Calculated values of the minimum direct gap, formation energy, effective electron mass and mean nearest-neighbour distance for 8 crystals of space group P4/mmm are summarized below. The calculations used PBEsol as implemented in VASP 6.6.1.

```
crystal    minimum direct gap (eV)  formation energy (eV/atom)  electron mass (mₑ)  mean nearest-neighbour distance (Å)
SrCdF4                        4.13                      −3.046                0.49                               2.3898
KNaTa2O6                      2.33                      −2.736                0.39                               2.1481
Ca2TiPbO6                     1.62                      −2.331                0.22                               2.1107
NaYGe2O6                      2.07                      −2.223                0.22                               2.0042
TaAlGe2O6                     1.21                      −2.061                0.24                               2.0114
TiGe2SnO6                     1.91                      −1.585                0.28                               2.0856
NaBr2Cl                       1.17                      −0.953                0.30                               2.5673
CsAgPb2I6                     0.82                      −0.613                0.35                               3.3001
```

A larger minimum direct gap is mostly accompanied by a lower formation energy in this set, though not in every case. NaYGe2O6 runs against this trend. Its minimum direct gap is larger than that of Ca2TiPbO6 (2.07 eV against 1.62 eV), yet its formation energy is higher (−2.223 eV/atom against −2.331 eV/atom).